### Crystals that contain oxygen: band gaps

Using CP2K with PBE+D3, band gaps were computed for 9 crystals that contain oxygen, and these values make up the table below. Structural relaxation was not part of these runs: it had been done before with PBEsol. Unlike the other columns, the mean atomic mass comes from the chemical formula, not from the calculations.

| crystal | structure | band gap (eV) | mean atomic mass (u) |
|---|---|---|---|
| AlBiO3 | R3c | 2.711 | 57 |
| CdO | wurtzite | 0.000 | 64 |
| CsRbSn2Pb2O7 | P3 | 2.853 | 76 |
| AlGaIn2O6 | P-3m1 | 1.710 | 42 |
| LaAl2BiO6 | R3 | 3.007 | 50 |
| CaZn3O4 | R3m | 1.079 | 38 |
| Mg2ZnCdO4 | P-4m2 | 1.245 | 36 |
| GeSnO4 | Cmmm | 0.983 | 43 |
| AlCuO2 | R-3m | 1.856 | 31 |

Of all entries, LaAl2BiO6 shows the largest band gap (3.007 eV), while CdO shows the smallest (0.000 eV). Comparing band gap with mean atomic mass row by row, no consistent pattern appears. Among the crystals, 4 contain aluminium. Their mean band gap is 2.321 eV, while that of the others is 1.232 eV.